**Calculated net spin moment per atom and formation energy of crystals of four elements**

For 9 crystals of four elements, the net spin moment per atom and formation energy were calculated with PBEsol using VASP 6.6.1. The results are collected in the following table. The mean atomic mass listed in the table is not a result of the calculations but follows directly from the chemical formula. The calculations give no indication of whether each of these crystals can be produced. Some of them have so far been described only in theory.

```
crystal,mean atomic mass (u),net moment per atom (μB),formation energy (eV/atom)
Fe3Ni4Pd3Pt2 (P2/m),92.6,1.15,-0.0962
KCrSb2S7 (C2),50.8,0.27,-0.3448
TiV3Mn4B4 (Amm2),38.6,0.11,-0.5213
Ti2FeTe3Se (Cm),87.6,0.26,-0.6363
VMnCr4O8 (F-43m),31.6,1.34,-1.8518
LiMnPO4 (P-42_1m),22.4,0.71,-2.1147
SrCaMn2O6 (P4/mmm),33.4,0.60,-2.3398
La2MnFeO6 (R-3),48.5,0.10,-2.6181
GdScCuO4 (Cmcm),47.1,1.00,-2.6878
```

For the crystals listed, the mean atomic mass gives no reliable indication of the net spin moment per atom. Of the crystals in the table, VMnCr4O8 has the largest net spin moment per atom at 1.34 μB, and La2MnFeO6 the smallest at 0.10 μB.